# Maximum gap near the Fermi level and outward shift of the neighbours, point defects in crystals that contain tin

Maximum gap near the Fermi level and outward shift of the neighbours were calculated for 8 point defects in crystals that contain tin with PBE+D3 in CP2K 2026.2 and are collected below.

```
crystal    crystal structure                                               defect  max. gap near the Fermi level (eV)  mean outward shift of neighbours (Å)
Si2SnO6                   C2            O vacancy (site 2 of 3), cell of 35 atoms                                2.96                                 −0.24
SiGeSn2O8               C2/m                  Si-on-Sn antisite, cell of 36 atoms                                0.81                                 −0.20
SnO                        –                   O vacancy, sheet, cell of 35 atoms                                1.36                                 −0.10
SnO2                P4_2/mnm                          O vacancy, cell of 23 atoms                                0.84                                 −0.05
Sn4SeS7                   Pm            S vacancy (site 6 of 7), cell of 23 atoms                                0.40                                  0.02
Sn4Se3S5                  Pm            S vacancy (site 5 of 5), cell of 23 atoms                                0.28                                  0.03
SiSnSe2S2                 Pm  S vacancy (next to 1 Si and 2 Sn), cell of 23 atoms                                0.39                                  0.05
SnSeS                 P2_1/m                         Se vacancy, cell of 23 atoms                                0.40                                  0.11
```

Where the outward shift of the neighbours is larger, the maximum gap near the Fermi level is mostly smaller. The Se vacancy in SnSeS and the S vacancy in Sn4Se3S5 go against the trend. Outward shift of the neighbours: 0.11 Å and 0.03 Å. Maximum gap near the Fermi level: 0.40 eV and 0.28 eV, so the maximum gap near the Fermi level of the Se vacancy in SnSeS is larger. The largest maximum gap near the Fermi level belongs to the O vacancy in Si2SnO6 (2.96 eV) and the smallest to the S vacancy in Sn4Se3S5 (0.28 eV).